Below are 11 crystals of space group P-4m2. Their volume per atom and net spin moment per atom were calculated with PBEsol. The program was VASP.

```
crystal      volume per atom (Å³)  net moment per atom (μB)
VFeN2                        9.88                       0.1
ZrTi2NbO8                   10.22                       0.1
TiFe2Co2Ni7                 10.80                       0.9
TiCo8W3                     11.63                       0.2
Co3Ni3Pt2                   11.68                       1.0
Fe3Co3PtW                   11.72                       1.1
Fe2Co3Pt3                   12.56                       1.5
Ce2FeIrSi2                  18.44                       0.2
Mn2NiCuBi2                  18.70                       1.5
Na2ZnFeAs2                  18.81                       0.5
Mn2TeSe                     27.19                       2.4
```

As a rule, a larger net spin moment per atom goes with a larger volume per atom in this table. Not every pair follows the trend. For Co3Ni3Pt2, the net spin moment per atom is 1.0 μB and the volume per atom is 11.68 Å³. For Ce2FeIrSi2, they are 0.2 μB and 18.44 Å³. So Co3Ni3Pt2 has the larger net spin moment per atom but the smaller volume per atom. Compare Fe3Co3PtW with Na2ZnFeAs2. The net spin moment per atom is 1.1 μB for Fe3Co3PtW and 0.5 μB for Na2ZnFeAs2. Fe3Co3PtW thus has the larger net spin moment per atom. Its volume per atom is nevertheless smaller, with 11.72 Å³ versus 18.81 Å³. This is another exception.